Computed static permittivity and Poisson's ratio of crystals that contain tin

For 10 crystals that contain tin, the table gives static permittivity and Poisson's ratio. The values come from PBE calculations run in VASP 6.6.1.

\begin{tabular}{lrrr}
\hline
crystal & structure & static relative permittivity & Poisson's ratio \\
\hline
Hf2SiSnO8 & P2 & 21.41 & 0.31 \\
Mg2SnO4 & spinel & 10.01 & 0.30 \\
Hf2SiSnO8 & Cmm2 & 24.55 & 0.28 \\
Rb2SnF6 & P-3m1 & 8.34 & 0.31 \\
Ba2SnO4 & I4/mmm & 19.83 & 0.27 \\
ZnCdGeSnO6 & R3 & 20.43 & 0.13 \\
Hf3SnO8 & P-43m & 36.21 & 0.41 \\
SnSiO4 & I4\_1/amd & 12.45 & 0.30 \\
Hf2GeSnO8 & Immm & 20.39 & 0.29 \\
MgCdSn2O6 & R3 & 12.37 & 0.31 \\
\hline
\end{tabular}

The Poisson's ratio is highest for Hf3SnO8 and lowest for ZnCdGeSnO6, at 0.41 and 0.13 respectively. In this table, static permittivity and Poisson's ratio show no clear relation. The static permittivity barely separates ZnCdGeSnO6 (20.43) from Hf2GeSnO8 (20.39), whereas the Poisson's ratio does: 0.13 against 0.29.